**Crystals of space group P4/mmm and their calculated density and mean nearest-neighbour distance**

The following table reports calculated density and mean nearest-neighbour distance for 21 crystals of space group P4/mmm. The calculations were made with PBEsol, and the unnamed code was used throughout. The mean atomic mass given in the table is determined by the composition alone and does not derive from the calculations.

| crystal | density (g/cm³) | mean nearest-neighbour distance (Å) | mean atomic mass (u) |
|---|---|---|---|
| Co4NiAg2Pt | 11.48 | 2.5439 | 88.2 |
| InNiCu2 | 9.48 | 2.6127 | 75.2 |
| TiTaNb2C4 | 8.94 | 2.2065 | 57.8 |
| Ba4ScTa2SbO12 | 7.39 | 2.1798 | 63.5 |
| AlNi2Ge | 7.58 | 2.4922 | 54.2 |
| FeCoPt2 | 15.89 | 2.6437 | 126.2 |
| Ta2CN | 15.05 | 2.2033 | 97.0 |
| Al3NiAg2 | 6.80 | 2.6243 | 59.2 |
| NaInO | 5.15 | 2.2677 | 51.3 |
| VPb2SbO6 | 8.93 | 2.1261 | 68.3 |
| SrPbO2 | 7.95 | 2.5636 | 81.7 |
| Al5CoRu4 | 7.73 | 2.5489 | 59.8 |
| SrCdO2 | 6.50 | 2.4426 | 58.0 |
| FeCu3 | 8.92 | 2.4978 | 61.6 |
| Ba2HfPbO6 | 8.40 | 2.2604 | 75.6 |
| SrCaGe2O6 | 5.71 | 2.0394 | 36.9 |
| InAg2Ge | 9.00 | 2.9718 | 100.8 |
| Sc2BN3 | 3.90 | 1.8684 | 23.8 |
| LiLaGa6 | 6.31 | 2.8390 | 70.5 |
| Ti4NiRu5 | 9.13 | 2.5943 | 75.6 |
| NbAl6Mo | 4.78 | 2.6883 | 43.8 |

A tendency is apparent: the density is mostly higher in those crystals where the mean atomic mass is higher. Compare LiLaGa6 and TiTaNb2C4: the mean atomic mass is higher for LiLaGa6 (70.5 u against 57.8 u), whereas the density of LiLaGa6 is lower (6.31 g/cm³ against 8.94 g/cm³). This does not follow the tendency. That LiLaGa6 is less dense than TiTaNb2C4 is explained by the volume per atom. The value for LiLaGa6 is 18.6 Å³ and that for TiTaNb2C4 is 10.7 Å³, which more than compensates for the heavier atoms of LiLaGa6. The highest density in the table belongs to FeCoPt2 (15.89 g/cm³). The lowest is that of Sc2BN3 (3.90 g/cm³). The 3 crystals that contain cobalt have a mean density of 11.70 g/cm³, while the remaining crystals have a mean of 7.77 g/cm³.